Computed values of elastic constant C11, birefringence and effective electron mass for crystals of four elements

Using PBEsol in the unnamed code, the elastic constant C11, birefringence and effective electron mass were calculated for 13 crystals of four elements, and these values make up the table below.

\begin{tabular}{lrrr}
\hline
crystal & C11 (GPa) & birefringence, extraordinary less ordinary index & electron mass (mₑ) \\
\hline
Mg2SiGeN4 (I-4) & 276.32 & 0.08 & 0.35 \\
AlGaCu2O4 (R-3m) & 268.72 & -0.33 & 0.55 \\
Sr2SiGeN4 (I-4) & 288.09 & -0.10 & 0.32 \\
Mg4CdSe2S3 (R3m) & 78.34 & -0.01 & 0.21 \\
LiPbBO4 (I-4) & 132.64 & 0.11 & 0.59 \\
La2HS2F (P-6m2) & 183.30 & -0.02 & 0.43 \\
Ca2SiGeN4 (I-4) & 323.73 & -0.06 & 0.35 \\
Mg3ZnSi2O8 (R-3m) & 334.38 & -0.03 & 0.36 \\
Sc2AlIn2N5 (R3m) & 389.93 & -0.03 & 0.59 \\
Ba2SiGeN4 (I-4) & 245.00 & -0.12 & 1.29 \\
Ca2TaAlO6 (Fm-3m) & 346.87 & 0.00 & 0.73 \\
AlAg2BS4 (I-4) & 115.59 & -0.10 & 0.23 \\
Sc2AlInO6 (R3) & 327.29 & -0.06 & 0.49 \\
\hline
\end{tabular}

The two ends of the range of birefringence are LiPbBO4, with the highest birefringence of 0.11, and AlGaCu2O4, with the lowest birefringence of -0.33. For these crystals, the effective electron mass and the birefringence vary without any clear connection to each other. Moving down the group in Mg2SiGeN4 0.08, Ca2SiGeN4 -0.06, Sr2SiGeN4 -0.10, Ba2SiGeN4 -0.12, where only one element is varied, the birefringence becomes smaller with each step.